# Transverse speed of sound and elastic constant C44 of crystals that contain thallium

Here we give the transverse speed of sound and elastic constant C44 for 15 crystals that contain thallium. These are calculated values, obtained with MACE-MPA-0 in MACE 0.3.16.

| crystal | structure | transverse speed of sound (km/s) | C44 (GPa) |
|---|---|---|---|
| Sc3TlN | Pm-3m | 3.47 | 98 |
| Ba2TlRuO6 | Fm-3m | 2.53 | 45 |
| ScZnTl | P6_3/mmc | 2.26 | 42 |
| Ca2LiTl | Heusler | 2.06 | 25 |
| InTlP2 | R3m | 1.89 | 18 |
| LaTlSeS | R3m | 1.75 | 16 |
| LaTlSe2 | R-3m | 1.71 | 18 |
| TlCuS2 | P-4m2 | 1.70 | 18 |
| Tl2CdSe2O6 | R-3m | 1.43 | 7 |
| YTl3 | Cu3Au type | 1.42 | 29 |
| Tl2SnBiAsS6 | P3 | 1.37 | 7 |
| TlCuTe2 | P-4m2 | 1.25 | 11 |
| Cs4TlCl5 | I4 | 1.24 | 4 |
| La2TlCdAg4 | P4/mmm | 1.24 | 15 |
| InTlTe2 | I4/mcm | 1.21 | 10 |

In this set, a higher transverse speed of sound generally comes with a higher elastic constant C44, although the relation is not strict. LaTlSeS goes against the trend when set beside YTl3. Its transverse speed of sound is higher, 1.75 km/s against 1.42 km/s, while its elastic constant C44 is lower, 16 GPa against 29 GPa. Cs4TlCl5 and Sc3TlN mark the lower and upper limits of the elastic constant C44, with 4 GPa and 98 GPa respectively.